**Mean nearest-neighbour distance and density of states near the Fermi level of films with (010) faces**

The mean nearest-neighbour distance and density of states near the Fermi level given here for 12 films with (010) faces came from PW91 calculations run in SIESTA.

| crystal | crystal structure | film | mean nearest-neighbour distance (Å) | DOS within 0.2 eV of the Fermi level (states/eV per atom) |
|---|---|---|---|---|
| V3Ga(010) | Cmmm | 8.3 Å | 2.542 | 1.0 |
| AlMo3(010) | Immm | 8.8 Å | 2.650 | 0.9 |
| Ti2TaSi2Ge(010) | – | 8 Å, Ta at the surface | 2.522 | 0.7 |
| Ti2Si2GeSn(010) | – | 8 Å, Sn at the surface | 2.562 | 0.6 |
| TiPdSi2(010) | Pmn2_1 | 11.8 Å | 2.520 | 0.6 |
| YPt(010) | Pnma | 4.5 Å | 2.773 | 0.6 |
| TiSiGe(010) | – | 8 Å, Ge at the surface | 2.532 | 0.6 |
| NiIrGe2(010) | P2_1/m | 5.4 Å | 2.418 | 0.5 |
| PtIrSi2(010) | P2_1/m | 3.5 Å | 2.387 | 0.5 |
| Ti2Si2GeC(010) | – | 8 Å, C at the surface | 2.353 | 0.5 |
| RuWO4(010) | Cmmm | 13.7 Å | 1.962 | 0.5 |
| CoAuSi2(010) | Pmn2_1 | 16.4 Å | 2.363 | 0.4 |

The largest mean nearest-neighbour distance in the table belonged to YPt(010) (2.773 Å), the smallest to RuWO4(010) (1.962 Å). In most pairs of crystals, the one with the higher density of states near the Fermi level also had the larger mean nearest-neighbour distance. Not every pair followed it. V3Ga(010) had a higher density of states near the Fermi level than YPt(010) (1.0 states/eV per atom against 0.6 states/eV per atom), but a mean nearest-neighbour distance of 2.542 Å, which was smaller than the 2.773 Å of YPt(010).